## Results for crystals of space group P4mm that contain iridium: elastic constant C12 and Young's modulus

The table below lists elastic constant C12 and Young's modulus for 8 crystals of space group P4mm that contain iridium, all calculated with PET-MAD-S 1.6 in UPET 0.3.1.

```
crystal      C12 (GPa)  Young's modulus (GPa)
La2Ga4Pd3Ir       64.1                   45.8
La2Pd3IrSi4       65.0                  113.5
AgAu3PtIr         98.2                   91.6
NbPtIrRu          99.0                  230.6
Au3PtIr2         127.0                  130.9
PtRhIr2          133.3                  366.6
TiAlIrRu         138.2                  285.8
ZnIrRuSn         140.0                  228.5
```

PtRhIr2 comes out on top for Young's modulus with 366.6 GPa, while La2Ga4Pd3Ir sits at the bottom with 45.8 GPa. In most cases a higher Young's modulus goes along with a higher elastic constant C12. The trend breaks for PtRhIr2 and ZnIrRuSn. With 366.6 GPa against 228.5 GPa, the Young's modulus of PtRhIr2 is higher, while its elastic constant C12 of 133.3 GPa is lower than the 140.0 GPa of ZnIrRuSn. Taking the 3 crystals that contain ruthenium as one group, their mean Young's modulus is 248.3 GPa, while the rest of the table averages 149.7 GPa.